This table reports calculated effective electron mass and minimum direct gap for 13 crystals of space group Cm. The calculations used LDA in SIESTA 5.4.2. Mean atomic masses were determined from the formulas and are not computed results.

\begin{tabular}{lrrr}
\hline
crystal & electron mass (mₑ) & minimum direct gap (eV) & mean atomic mass (u) \\
\hline
Zn5Te4Se & 0.082 & 1.14 & 91.63 \\
ZnCd3Te4 & 0.063 & 0.77 & 114.13 \\
Al2Ga2InN5 & 0.217 & 2.01 & 37.83 \\
YSc2InO6 & 0.561 & 3.34 & 38.96 \\
CdZnS2 & 0.146 & 1.57 & 60.48 \\
Y3Sc2Al3N8 & 0.668 & 1.29 & 34.35 \\
AlB2PN2 & 0.563 & 1.62 & 17.93 \\
Ga2AsP & 0.077 & 1.16 & 61.34 \\
Al3Ga2InN6 & 0.239 & 2.34 & 34.94 \\
AlGaO3 & 0.332 & 3.50 & 28.94 \\
Y3Sc2In3N8 & 0.361 & 1.09 & 50.82 \\
CdPbSe2 & 0.193 & 1.09 & 119.39 \\
Y3Sc2Ga3N8 & 0.872 & 1.40 & 42.37 \\
\hline
\end{tabular}

Crystals with a higher mean atomic mass tend to have a smaller minimum direct gap. Comparing YSc2InO6 with Y3Sc2Al3N8 gives a counterexample. The mean atomic mass of YSc2InO6 (38.96 u) exceeds that of Y3Sc2Al3N8 (34.35 u), while the minimum direct gap of YSc2InO6 (3.34 eV) is larger than that of Y3Sc2Al3N8 (1.29 eV).

Ga2AsP and Y3Sc2In3N8 do not follow the tendency either. The mean atomic mass of Ga2AsP (61.34 u) is higher than that of Y3Sc2In3N8 (50.82 u), and the minimum direct gap of Ga2AsP (1.16 eV) is nevertheless larger than that of Y3Sc2In3N8 (1.09 eV). The minimum direct gap of AlGaO3, 3.50 eV, is the largest minimum direct gap in the set. At the other end lies ZnCd3Te4, with 0.77 eV. Replacing one element by its heavier group homologue, as in Y3Sc2Al3N8 1.29 eV, Y3Sc2Ga3N8 1.40 eV, Y3Sc2In3N8 1.09 eV, changes the minimum direct gap in no single direction.

It should be kept in mind that such calculations do not show whether every crystal listed can be made. Some have so far been described only on paper.